**Table of change in volume per atom and distance to the site's neighbours for point defects in crystals that contain copper**

This table covers 11 point defects in crystals that contain copper. For each it gives change in volume per atom and distance to the site's neighbours, as calculated with HSEsol using the unnamed plane-wave code.

```
crystal      crystal structure                      defect  change in volume (%)  mean distance to neighbours (Å)
Cu3AsSe4                 I-42m                    16.7% Cd                   5.4                             2.63
Cu3Ge                 P6_3/mmc  Ag-doped, cell of 24 atoms                   2.3                             2.66
Cu2GeS3                   Imm2  Zn-doped, cell of 30 atoms                   1.4                             2.33
InCuTe2                  I-42d  Ag-doped, cell of 32 atoms                   1.4                             2.73
Cu2AuPd6Sn3               Pmmm                      25% Ga                   1.3                             2.80
Cu3Pd               Cu3Au type  Au-doped, cell of 32 atoms                   0.5                             2.62
BaCu6As2                P4/mmm   P-doped, cell of 36 atoms                  -0.6                             2.33
CuBC4N4                  P-43m  Al-doped, cell of 40 atoms                  -1.6                             1.83
InCuSe2                  I-42d  Co-doped, cell of 40 atoms                  -1.6                             2.42
GaCuO2                  Pna2_1                      25% Al                  -1.7                             1.76
GaCuSe2                  I-42d   O-doped, cell of 40 atoms                  -1.8                             2.28
```

Of these crystals, Cu3AsSe4 with 16.7% Cd has the largest change in volume per atom, at 5.4 %. O-doped GaCuSe2 has the smallest change in volume per atom, at -1.8 %. The distance to the site's neighbours and the change in volume per atom tend to go together. A larger distance to the site's neighbours usually comes with a larger change in volume per atom. Compare Cu2AuPd6Sn3 with 25% Ga and Cu3AsSe4 with 16.7% Cd. The distance to the site's neighbours is larger for Cu2AuPd6Sn3 with 25% Ga (2.80 Å) than for Cu3AsSe4 with 16.7% Cd (2.63 Å). The change in volume per atom is smaller for Cu2AuPd6Sn3 with 25% Ga (1.3 %) than for Cu3AsSe4 with 16.7% Cd (5.4 %). Cu3AsSe4 with 16.7% Cd and Ag-doped Cu3Ge have nearly the same distance to the site's neighbours, 2.63 Å and 2.66 Å. Their change in volume per atom differs clearly, 5.4 % against 2.3 %.